Table of band gap and surface energy: films with (10-10) faces that contain sulfur

Calculated with PBE in Quantum ESPRESSO 7.5, the band gap and surface energy of 13 films with (10-10) faces that contain sulfur are collected in the table below.

```
crystal            crystal structure    film  band gap (eV)  surface energy (J/m²)
CdZnS2(10-10)                 P6_3mc   3.5 Å            2.0                   0.24
BaTaS3(10-10)               P6_3/mmc  18.0 Å            0.0                   0.22
Hf3As2S3(10-10)                P-62m  12.4 Å            0.0                   1.29
Zn3Se2S(10-10)                P6_3mc   3.4 Å            2.3                   0.22
NiS(10-10)                 NiAs type  11.9 Å            0.0                   0.44
Pb4SeS3(10-10)                  R-3m   3.7 Å            1.0                   0.38
Pb3Te2S(10-10)                 P-3m1   7.8 Å            0.6                   0.32
NaS(10-10)                     P-62m  11.1 Å            0.3                   0.43
TiFeS2(10-10)                  P-3m1  11.6 Å            0.0                   0.56
NaNbS2(10-10)               P6_3/mmc   8.9 Å            0.0                   1.17
Hf2S(10-10)                 P6_3/mmc   5.9 Å            0.0                   2.01
TiTl2As2S6(10-10)                P-3  17.2 Å            1.1                   0.25
ZnS(10-10)                  wurtzite  10.0 Å            2.2                   0.37
```

Averaged over the 3 crystals that contain zinc, the band gap is 2.2 eV, against 0.3 eV for the rest. In most pairs, the crystal with the larger band gap has the lower surface energy. The tendency fails for Pb4SeS3(10-10) and BaTaS3(10-10). Although Pb4SeS3(10-10) has the larger band gap, 1.0 eV against 0.0 eV, its surface energy of 0.38 J/m² is higher than the 0.22 J/m² of BaTaS3(10-10).